Collected below are 13 crystals that contain magnesium and their elastic constant C33, band gap and effective electron mass, each value the result of a PBE calculation in the unnamed plane-wave code.

| crystal | structure | C33 (GPa) | band gap (eV) | electron mass (mₑ) |
|---|---|---|---|---|
| MgBe3O4 | I-42m | 233 | 5.7 | 0.5 |
| Mg2SiSnO6 | R3 | 248 | 3.4 | 0.4 |
| Sr3MgNb2O9 | P-3m1 | 248 | 2.8 | 0.7 |
| MgSnO3 | R-3 | 219 | 2.6 | 0.3 |
| MgHfAl2O6 | P4/mmm | 350 | 2.1 | 0.4 |
| MgHfO3 | P4/mbm | 456 | 2.0 | 0.3 |
| MgZnSe2 | R3m | 90 | 1.5 | 0.1 |
| MgTiGeSnO6 | R3 | 133 | 1.2 | 0.7 |
| Mg3HgSeS3 | P3m1 | 86 | 1.2 | 0.2 |
| MgZn2CdTe4 | P-4m2 | 54 | 1.1 | 0.1 |
| RbMg2AsSe | I-4m2 | 62 | 0.5 | 0.1 |
| MgPb2Te2Se | P-3m1 | 68 | 0.5 | 0.2 |
| Mg2Cd4TeS5 | P3m1 | 84 | 0.4 | 0.1 |

As a rule, elastic constant C33 and band gap rise together in this table. The tendency has exceptions, among them MgHfO3 and MgBe3O4. Although the elastic constant C33 of MgHfO3 is higher, at 456 GPa against 233 GPa, its band gap is smaller: 2.0 eV against 5.7 eV. MgHfO3 tops the list for elastic constant C33 with 456 GPa, while MgZn2CdTe4 comes last with 54 GPa.